### Crystals of space group R-3: elastic constant C33, elastic constant C12 and elastic constant C13

We list 6 crystals of space group R-3 in the table below. Each row shows the elastic constant C33, elastic constant C12 and elastic constant C13 of one crystal. These values were computed with PET-OMat-S in UPET 0.3.1.

```
crystal    C33 (GPa)  C12 (GPa)  C13 (GPa)
ScAlBr6        61.91        4.0      16.58
HfFeO3        179.67      161.6      95.07
Li2IrMoO6     246.79       73.1     114.73
MnPtF6         60.49       -3.5      22.23
MgNi4S6       160.78       81.7      79.35
AlNiO3        277.93      155.4     105.94
```

In most cases, the crystal with the higher elastic constant C33 also has the higher elastic constant C12. Li2IrMoO6 and HfFeO3 form an exception. Li2IrMoO6 has the higher elastic constant C33 of the two, with 246.79 GPa against 179.67 GPa. Its elastic constant C12, however, is lower, with 73.1 GPa against 161.6 GPa. HfFeO3 has the highest elastic constant C12 in the table, at 161.6 GPa. MnPtF6 has the lowest, at -3.5 GPa. Consider the 3 crystals that contain oxygen. Their elastic constant C12 has a mean of 130.0 GPa. The other crystals have a mean elastic constant C12 of 27.4 GPa.